For 10 crystals of four elements we ran MACE-MPA-0+D3(BJ) calculations in MACE. The table shows the resulting mean nearest-neighbour distance and density. We list the mean atomic mass for reference. It is obtained from the formula alone.

| crystal | structure | mean nearest-neighbour distance (Å) | density (g/cm³) | mean atomic mass (u) |
|---|---|---|---|---|
| Ti2SnPb3O9 | Cm | 2.040 | 8.3 | 65.34 |
| Ba2SnPbO6 | P4/mmm | 2.265 | 7.6 | 69.66 |
| Si2SnPbO8 | Imm2 | 1.820 | 6.6 | 42.51 |
| LaTaSi2O8 | I-4m2 | 1.749 | 5.9 | 42.00 |
| CuBiP2Se6 | P-31c | 2.334 | 5.5 | 80.83 |
| Ga4Sb2AsP | P-4m2 | 2.486 | 5.2 | 78.54 |
| K2CuBiI6 | Fm-3m | 3.086 | 4.6 | 111.21 |
| Cs2SnPbBr6 | Fm-3m | 3.170 | 4.4 | 107.12 |
| NaAg2PS4 | P-42c | 2.255 | 3.7 | 49.74 |
| H6C6Br3N | P2_1/m | 1.304 | 2.4 | 20.74 |

If you compare pairs of crystals, the one with the higher mean atomic mass mostly also has the larger mean nearest-neighbour distance. An example that breaks the pattern: Ti2SnPb3O9 (mean atomic mass 65.34 u, mean nearest-neighbour distance 2.040 Å) and NaAg2PS4 (mean atomic mass 49.74 u, mean nearest-neighbour distance 2.255 Å). Although the mean atomic mass of Ti2SnPb3O9 is higher, its mean nearest-neighbour distance is smaller. The largest mean nearest-neighbour distance in the table belongs to Cs2SnPbBr6 (3.170 Å). The smallest mean nearest-neighbour distance belongs to H6C6Br3N (1.304 Å).